We calculated the minimum direct gaps of 8 crystals that contain scandium with PW91, using GPAW, and collected the results in the table below. The crystal structures used here had been relaxed beforehand with PBE. Unlike the other columns, the mean atomic mass is simply worked out from the formula.

| crystal | structure | minimum direct gap (eV) | mean atomic mass (u) |
|---|---|---|---|
| ScNiBi | half-Heusler | 0.9 | 104.2 |
| ScHf2TaO8 | I-4 | 4.0 | 59.2 |
| Sc2GaInS6 | P-3m1 | 0.4 | 46.7 |
| Sc2SeO2 | I4/mmm | 2.0 | 40.2 |
| Sc5AlIn2N8 | P3m1 | 1.5 | 37.1 |
| Sc3InO6 | Cm | 3.6 | 34.6 |
| ScAl2InN4 | I-4 | 2.7 | 33.7 |
| Sc2AlN3 | I4/mmm | 0.5 | 26.5 |

Of all the crystals listed, ScHf2TaO8 has the largest minimum direct gap at 4.0 eV, while Sc2GaInS6 has the smallest at 0.4 eV. The mean atomic mass and the minimum direct gap appear unrelated in this table, at least in any clear way.